Listed in the table are the electron affinity, effective hole mass and ionisation energy of 6 single layers, computed with PBE using the VASP 6.6.1 code.

```
crystal   electron affinity (eV)  hole mass (mₑ)  ionisation energy (eV)
InCl                        2.45           0.672                     5.2
LaBiSeSO                    4.31           0.112                     5.2
InBr                        2.64           0.479                     5.1
InI                         2.73           0.294                     4.9
Pb2SeS                      3.07           0.158                     4.5
Ge4TeSe3                    3.40           0.214                     4.4
```

The effective hole mass is largest for InCl (0.672 mₑ) and smallest for LaBiSeSO (0.112 mₑ). If you sort the table by effective hole mass, you will find that a larger effective hole mass generally means a smaller electron affinity. Ge4TeSe3 and Pb2SeS are an example that does not fit. Although the effective hole mass of Ge4TeSe3 is larger (0.214 mₑ, versus 0.158 mₑ for Pb2SeS), its electron affinity is larger (3.40 eV, versus 3.07 eV). It helps to split the table in two. Of the crystals, 3 contain indium, and their mean effective hole mass is 0.482 mₑ, whereas the other crystals have a mean of 0.161 mₑ.